This table holds calculated values of the maximum gap near the Fermi level and maximum atomic spin moment for 13 point defects in crystals that contain gallium. All calculations used r2SCAN and were run in VASP 6.6.1.

| crystal | crystal structure | defect | max. gap near the Fermi level (eV) | max. spin moment of an atom (μB) |
|---|---|---|---|---|
| Ga5InN6 | Cm | Ga vacancy (site 4 of 5), cell of 23 atoms | 0.3 | 0.57 |
| GaP | zinc blende | 6.25% Se | 0.5 | 0.25 |
| Al3GaAs2P2 | Pm | As vacancy (next to 4 Al), cell of 31 atoms | 0.5 | 0.06 |
| Al5GaP6 | Cm | Al vacancy (site 2 of 5), cell of 35 atoms | 1.0 | 0.29 |
| Ga2TeS2 | I4_1md | 12.5% As | 1.3 | 0.39 |
| YGaO3 | P6_3cm | Pb-doped, cell of 30 atoms | 1.7 | 0.21 |
| GaInS2 | – | In vacancy, sheet, cell of 35 atoms | 1.8 | 0.21 |
| MgGaInO4 | R3m | Mg vacancy, cell of 27 atoms | 2.0 | 0.46 |
| MgGa2O4 | Imma | Ga vacancy (4-fold site), cell of 27 atoms | 2.0 | 0.65 |
| Ba2NbGaO6 | P4/mmm | Nb vacancy, cell of 39 atoms | 2.5 | 0.51 |
| Al2Ga2SnO8 | C2/m | Al vacancy, cell of 38 atoms | 2.6 | 0.59 |
| Al2Ga3N5 | I-4m2 | 10% Zn | 2.8 | 0.10 |
| MgAl2Ga2CdO8 | Imm2 | Mg-on-Al antisite, cell of 28 atoms | 3.5 | 0.14 |

Of all entries, the Mg-on-Al antisite in MgAl2Ga2CdO8 has the largest maximum gap near the Fermi level (3.5 eV), while the Ga vacancy in Ga5InN6 has the smallest (0.3 eV). For these crystals, knowing the maximum gap near the Fermi level tells you little about the maximum atomic spin moment. The mean maximum gap near the Fermi level is 0.7 eV among the 3 crystals that contain phosphorus and 2.0 eV among all others.